Below are the shear modulus and Poisson's ratio of 18 crystals that contain lead. They come from r2SCAN calculations in GPAW 26.7.0.

```
crystal                     shear modulus (GPa)  Poisson's ratio
TlPbI3 (cubic perovskite)                     7           0.3338
CsPbCl3 (cubic perovskite)                   11           0.3159
Li2TlPb (Heusler)                            12           0.3429
SiPb3 (P-4m2)                                12           0.3510
HgPbTe2 (P4/mmm)                             16           0.3326
SrPb2 (CdI2 type)                            16           0.2937
BaPb2 (CdI2 type)                            17           0.2784
BaSrPb4 (P2/m)                               17           0.2813
Li2CdPb (Heusler)                            17           0.2940
Li2AgPb (F-43m)                              20           0.3114
Pb3TeSeS (P3m1)                              28           0.2604
Cd2SnPbP4 (I-4)                              29           0.2936
PbSe (rock salt)                             30           0.2598
Ga2CdPbAs4 (I-42m)                           31           0.2808
Pb4SeS3 (Pmmm)                               31           0.2658
PbS (rock salt)                              32           0.2654
MgSnPbS3 (P3m1)                              33           0.2806
Rh3Pb2Te2 (R-3m)                             39           0.2875
```

The highest Poisson's ratio in the table belongs to SiPb3 (0.3510). The lowest Poisson's ratio belongs to PbSe (0.2598). Crystals with a higher Poisson's ratio tend to have a lower shear modulus. An exception is Rh3Pb2Te2. Its Poisson's ratio of 0.2875 is higher than the 0.2604 of Pb3TeSeS. Its shear modulus of 39 GPa is higher than the 28 GPa of Pb3TeSeS. Cd2SnPbP4 and BaPb2 form another counterexample. The Poisson's ratio of Cd2SnPbP4 is higher (0.2936 against 0.2784), while its shear modulus is higher (29 GPa against 17 GPa). The mean Poisson's ratio is 0.2620 among the 3 crystals that contain selenium and 0.3029 among the remaining ones.